**Films that contain oxygen and their calculated ionisation energy and surface energy**

The following table summarizes the ionisation energy and surface energy of 10 films that contain oxygen, as calculated with Quantum ESPRESSO at the PBEsol level.

```
crystal       crystal structure    film  ionisation energy (eV)  surface energy (J/m²)
SiO2(0001)               P3_221   7.3 Å                    8.51                   2.37
ZrTiO4(010)                P2/c   5.1 Å                    8.06                   0.59
TiSnO4(010)                Cmmm  13.3 Å                    7.33                   0.78
TaInO4(010)                P2/c  17.4 Å                    7.04                   0.87
NbMnO4(100)               I-4m2   3.9 Å                    6.42                   0.47
SiGeN2O(010)                 Cm   4.5 Å                    6.32                   2.13
HfTiO4(001)                P2/c  10.1 Å                    6.07                   1.19
Li2GeO3(110)             Cmc2_1   4.8 Å                    5.94                   0.92
TiO2(001)              P4_2/mnm   7.4 Å                    5.70                   1.80
BaZnSO(100)                Cmcm   3.9 Å                    4.86                   0.52
```

The highest surface energy in the table is found for SiO2(0001) (2.37 J/m²), and the lowest for NbMnO4(100) (0.47 J/m²). Within this set, the ionisation energy and the surface energy appear to be unrelated. Although NbMnO4(100) and SiGeN2O(010) have nearly equal values of the ionisation energy, 6.42 eV and 6.32 eV, the surface energy is 0.47 J/m² for NbMnO4(100) and 2.13 J/m² for SiGeN2O(010).